The table below lists the band gap, electron affinity and mean nearest-neighbour distance of 17 films with (010) faces that contain arsenic, all calculated with PBEsol in GPAW 26.7.0.

| crystal | crystal structure | film | band gap (eV) | electron affinity (eV) | mean nearest-neighbour distance (Å) |
|---|---|---|---|---|---|
| AlIn3As2P2(010) | Cm | 4.1 Å | 1.677 | 3.704 | 2.44 |
| Ga4As3P(010) | Cm | 4.0 Å | 1.635 | 3.711 | 2.37 |
| Ga4SbAs3(010) | Cm | 4.1 Å | 1.596 | 3.801 | 2.44 |
| Al2AsP(010) | Pmc2_1 | 13.6 Å | 1.274 | 4.091 | 2.39 |
| Al2In3As2P3(010) | Cm | 8.2 Å | 1.214 | 4.078 | 2.42 |
| In4AsP3(010) | Cm | 10.5 Å | 1.179 | 4.046 | 2.53 |
| Ga3In2SbAs4(010) | Cm | 8.4 Å | 0.944 | 3.960 | 2.51 |
| SiGeAs2O(010) | Cc | 6.3 Å | 0.861 | 4.248 | 2.00 |
| Al2GaAs3(010) | Imm2 | 18.1 Å | 0.860 | 4.324 | 2.45 |
| AlGa2As3(010) | Imm2 | 18.1 Å | 0.804 | 4.298 | 2.45 |
| In3As2P(010) | Imm2 | 12.8 Å | 0.735 | 4.198 | 2.57 |
| Ga5InAs6(010) | Cm | 18.2 Å | 0.697 | 4.208 | 2.47 |
| CdAs(010) | Pbca | 7.8 Å | 0.669 | 3.937 | 2.55 |
| AlIn4As2P3(010) | Cm | 6.2 Å | 0.503 | 4.733 | 2.49 |
| AlIn2As3(010) | Imm2 | 6.3 Å | 0.370 | 4.633 | 2.54 |
| Al2In3SbAs4(010) | Cm | 6.4 Å | 0.272 | 4.786 | 2.54 |
| Al5As3P2(010) | Cm | 5.9 Å | 0.270 | 5.194 | 2.38 |

Crystals with a larger electron affinity tend to have a smaller band gap, although the relation is not strict. Not every pair follows this rule. With 4.248 eV against 3.937 eV, SiGeAs2O(010) has a larger electron affinity than CdAs(010), but its band gap is larger: 0.861 eV compared with 0.669 eV. Another case that runs against the tendency involves Al2AsP(010) and Ga3In2SbAs4(010). The electron affinity is larger for Al2AsP(010), at 4.091 eV, than for Ga3In2SbAs4(010), at 3.960 eV, whereas the band gap is larger for Al2AsP(010) (1.274 eV) than for Ga3In2SbAs4(010) (0.944 eV). If the table is divided into the 9 crystals that contain aluminium and the others, the mean electron affinity of the two groups is 4.427 eV and 4.014 eV respectively. In this set, Al5As3P2(010) stands at the top in electron affinity, with 5.194 eV, and AlIn3As2P2(010) at the bottom, with 3.704 eV.